### Electron affinity and minimum direct gap in films that contain sulfur

We calculated the electron affinity and minimum direct gap of 12 films that contain sulfur. The method was PBE. The program was CP2K. The results are collected in the table below. The crystal structures were relaxed before these calculations. This was done with another method, r2SCAN.

```
crystal           crystal structure    film  electron affinity (eV)  minimum direct gap (eV)
PbSO3(010)                   P2_1/m   8.0 Å                     3.3                     2.65
MgCdHg3S5(100)                 Imm2   6.2 Å                     4.5                     0.95
CdPbSeS(11-20)                 P3m1   4.1 Å                     4.5                     1.43
MgCdS2(11-20)                  R-3m   7.6 Å                     4.4                     0.87
Ag3PS4(100)                  Pmn2_1   7.5 Å                     3.7                     2.10
LaSO(110)                      Cmce  13.4 Å                     1.7                     1.82
KCSN(010)                      Pbcm   9.9 Å                     1.7                     4.27
BaCSNCl(010)                 P2_1/m   9.3 Å                     1.7                     4.09
Cd2HgTeS2(11-20)               P3m1   8.6 Å                     4.1                     1.27
BaNa2S2(11-20)                P-3m1   9.1 Å                     1.9                     2.42
MgCd2S3(010)                   Imm2  12.2 Å                     4.3                     2.04
ZnPbSeS(10-10)               P6_3mc  10.2 Å                     4.0                     1.37
```

A pattern appears when we sort by minimum direct gap. As the minimum direct gap becomes larger, the electron affinity mostly becomes smaller. Some crystals may break the pattern. The trend has exceptions, and PbSO3(010) and LaSO(110) are one example. PbSO3(010) has a larger minimum direct gap than LaSO(110) (2.65 eV versus 1.82 eV). Still, the electron affinity of PbSO3(010) is larger (3.3 eV versus 1.7 eV). The table contains 5 crystals that contain cadmium. For these, the mean electron affinity comes to 4.4 eV. For all others it comes to 2.6 eV.